Films that contain oxygen: ionisation energy, electron affinity and band gap

The table lists the ionisation energy, electron affinity and band gap of 6 films that contain oxygen. All values were calculated with PBE0+D3(BJ) in the unnamed code. Structures were not relaxed in this step. They had been relaxed beforehand with PBE.

| crystal | crystal structure | film | ionisation energy (eV) | electron affinity (eV) | band gap (eV) |
|---|---|---|---|---|---|
| ZnHgO2(11-20) | P3m1 | 6.8 Å | 7.440 | 4.4 | 3.08 |
| In2O3(100) | C2/m | 6.4 Å | 7.877 | 4.7 | 3.19 |
| SiGeO4(010) | P2_1/c | 8.7 Å | 10.157 | 4.7 | 5.42 |
| Sr3Ca3Ti6S4O14(100) | – | 8 Å, S at the surface | 8.162 | 5.0 | 3.13 |
| Sr3Ca3Ti6Se4O14(100) | – | 8 Å, Se at the surface | 7.754 | 5.2 | 2.53 |
| ZnSnO3(001) | C2/m | 22.9 Å | 9.172 | 5.5 | 3.72 |

- The band gap and the ionisation energy tend to rise together. This holds for most, though not necessarily all, entries.
- ZnHgO2(11-20) does not fit this pattern when set beside Sr3Ca3Ti6Se4O14(100). Its band gap is larger, 3.08 eV against 2.53 eV. Its ionisation energy is lower, 7.440 eV against 7.754 eV.
- No crystal in the table exceeds the band gap of SiGeO4(010), which is 5.42 eV. None falls below that of Sr3Ca3Ti6Se4O14(100), which is 2.53 eV.